Bulk modulus and mean nearest-neighbour distance for a set of crystals of space group Pm-3m that contain silicon

Using PBEsol in Quantum ESPRESSO, I worked out the bulk modulus and mean nearest-neighbour distance for 9 crystals of space group Pm-3m that contain silicon, and these calculated values make up the table below.

| crystal | bulk modulus (GPa) | mean nearest-neighbour distance (Å) |
|---|---|---|
| NbSi3N4 | 206 | 2.14 |
| Ni3IrSi8 | 175 | 2.35 |
| Ni3PtSi8 | 156 | 2.36 |
| NiIr3Si8 | 188 | 2.37 |
| Si | 108 | 2.51 |
| Ca3SiO | 66 | 2.52 |
| Ca3SiN | 62 | 2.57 |
| Mg8Si3Ge | 55 | 2.74 |
| Mg8SiGe3 | 54 | 2.75 |

The data suggest that the bulk modulus tends to decrease as the mean nearest-neighbour distance increases, even if not every crystal follows this. NiIr3Si8 goes against this. Its mean nearest-neighbour distance is larger than that of Ni3IrSi8 (2.37 Å against 2.35 Å), yet its bulk modulus is higher (188 GPa against 175 GPa).